**Values of density and minimum direct gap across crystals of space group C2/m that contain sulfur**

Below are calculated density and minimum direct gap for 13 crystals of space group C2/m that contain sulfur. The method throughout is PBE, and the code is VASP.

```
crystal      density (g/cm³)  minimum direct gap (eV)
Li2CS3                 1.723                     0.80
Mg3Zn2Pb3S8            5.249                     1.41
SnPbTeS                6.750                     0.15
Ca4CSI2                3.517                     0.93
Ag2SiPbS4              5.428                     0.63
Cs2LaLuS4              4.807                     2.35
MgZn2Cd2S5             4.808                     0.77
Cd2SeS                 6.217                     0.43
Ge6Te3Se2S             5.720                     0.28
ZrPt2SnS8              5.295                     0.88
Ba2LaNbS6              4.227                     0.78
Ge4Te2SeS              5.645                     0.29
SbAsTe2S               5.437                     0.45
```

On the whole, the density goes down as the minimum direct gap goes up. Expect some exceptions. An exception to watch for is Mg3Zn2Pb3S8. Its minimum direct gap of 1.41 eV is above the 0.80 eV of Li2CS3, and still its density (5.249 g/cm³) is higher than that of Li2CS3 (1.723 g/cm³). The minimum direct gap ranges from 0.15 eV for SnPbTeS up to 2.35 eV for Cs2LaLuS4.